Calculated density and volume per atom of crystals of space group P4/mmm

Here we look at 9 crystals of space group P4/mmm. Their density and volume per atom were calculated in MACE with MACE-MPA-0, and the table below shows the results. The mean atomic mass in the table is not a result of the calculations, since it follows directly from the chemical formula.

```
crystal	density (g/cm³)	mean atomic mass (u)	volume per atom (Å³)
Mg3BN3	2.74	18.0	10.899
Mg6Zn2BN	2.99	30.1	16.739
Cs2SnPbBr6	4.21	107.1	42.249
Ca2TiSnO6	4.51	34.3	12.608
BaYCu2O5	6.25	48.1	12.801
BaPd2As2	7.36	100.0	22.569
Ba2Hf3PbO9	8.74	77.4	14.709
ZnAg	8.94	86.6	16.088
Ni4AgAuSn2	10.93	97.1	14.751
```

The volume per atom is largest for Cs2SnPbBr6, at 42.249 Å³, and smallest for Mg3BN3, at 10.899 Å³. If you plot the mean atomic mass against the volume per atom, most points follow a rising trend, so a larger volume per atom usually means a higher mean atomic mass. Contrary to this tendency, Mg6Zn2BN has a larger volume per atom than Ba2Hf3PbO9 (16.739 Å³ against 14.709 Å³), while its mean atomic mass is lower (30.1 u against 77.4 u).